# Calculated formation energy, density and mean nearest-neighbour distance of crystals of three elements

Calculations with PBEsol in VASP 6.6.1 were carried out for 9 crystals of three elements. The table gives the resulting formation energy, density and mean nearest-neighbour distance. The mean atomic mass is derived from the formula alone and does not come from the calculations.

```
crystal           formation energy (eV/atom)  density (g/cm³)  mean nearest-neighbour distance (Å)  mean atomic mass (u)
Al5CoCu (Cm)                         −0.1309              4.4                                2.525                  36.8
TiZnO3 (C2/m)                        −2.3923              4.6                                1.856                  32.2
Ga5As2P3 (Cm)                        −0.3632              4.7                                2.371                  59.1
Mg2NiO3 (Immm)                       −2.1131              4.7                                2.082                  25.9
Zn6Te5O (P31m)                       −0.4989              5.9                                2.348                  87.2
ZnPbSe2 (P6_3mc)                     −0.4279              6.2                                2.560                 107.6
WSnO5 (Amm2)                         −1.8487              6.5                                1.902                  54.6
TaNb3P4 (C2)                         −1.0852              7.8                                2.514                  72.9
BaZrPt4 (F-43m)                      −0.5388             14.8                                2.865                 168.1
```

Of the crystals in the table, BaZrPt4 has the largest mean nearest-neighbour distance (2.865 Å) and TiZnO3 the smallest (1.856 Å). In most cases, a crystal with a larger mean nearest-neighbour distance also has a higher mean atomic mass. Al5CoCu and Zn6Te5O run against this tendency. Al5CoCu has the larger mean nearest-neighbour distance of the two (2.525 Å against 2.348 Å), yet its mean atomic mass is lower (36.8 u against 87.2 u). Al5CoCu and ZnPbSe2 have nearly the same mean nearest-neighbour distance (2.525 Å and 2.560 Å) but clearly different values of the mean atomic mass (36.8 u and 107.6 u).